Below are 12 crystals of three elements. For each one the formation energy and density were calculated with PET-OMAD-S+D3(BJ), using UPET.

```
crystal            formation energy (eV/atom)  density (g/cm³)
Mg4CdS5 (I-4m2)                         -1.33              2.8
Ga4InSb5 (R3m)                          -0.04              5.8
W2SeS3 (Pmm2)                           -0.91              8.8
Al2GaN3 (R3)                            -1.26              4.3
SrHfS3 (P4mm)                           -1.87              5.1
InAlN2 (R-3m)                           -0.61              6.9
Al2CS (R3m)                             -0.48              2.7
Ga4InAs5 (I-4m2)                        -0.23              5.5
AlIn2As3 (C222_1)                       -0.20              5.2
Al2SeS (R3m)                            -0.74              3.1
Al5AsP4 (R3m)                           -0.48              2.7
AlIn2N3 (Cmc2_1)                        -0.56              6.2
```

A similar density does not mean a similar formation energy. SrHfS3 and AlIn2As3 show this. Their density values are 5.1 g/cm³ and 5.2 g/cm³. Their formation energy values are -1.87 eV/atom and -0.20 eV/atom. Sort the crystals by density. The formation energy then rises and falls without a clear trend. Split the table in two. The 5 crystals that contain indium have a mean density of 5.9 g/cm³. The rest have 4.2 g/cm³.